The table below lists the volume per atom, density and maximum zone-centre phonon frequency without LO shift of 7 crystals with the rock-salt structure, calculated with PBE+rVV10L in VASP 6.6.1. Only the mean atomic mass is taken directly from the formula rather than from the calculations.

```
crystal  volume per atom (Å³)  mean atomic mass (u)  density (g/cm³)  max. phonon at Γ, no LO shift (cm⁻¹)
PbSe                     29.4                   143              8.1                                    48
LaP                      27.4                    85              5.2                                   161
InN                      12.9                    64              8.3                                   265
ZrN                      12.1                    53              7.2                                   486
HfN                      11.6                    96             13.8                                   495
TiN                       9.5                    31              5.4                                   517
MgO                       9.5                    20              3.5                                   383
```

Descending the group, the volume per atom shows no consistent direction (TiN 9.5 Å³, ZrN 12.1 Å³, HfN 11.6 Å³). For most of the crystals, a larger volume per atom goes together with a lower maximum zone-centre phonon frequency without LO shift. An exception is HfN: its volume per atom (11.6 Å³) is larger than that of MgO (9.5 Å³), yet its maximum zone-centre phonon frequency without LO shift (495 cm⁻¹) is higher than that of MgO (383 cm⁻¹). Averaged over the 4 crystals that contain nitrogen, the volume per atom is 11.5 Å³, and over the others 22.1 Å³.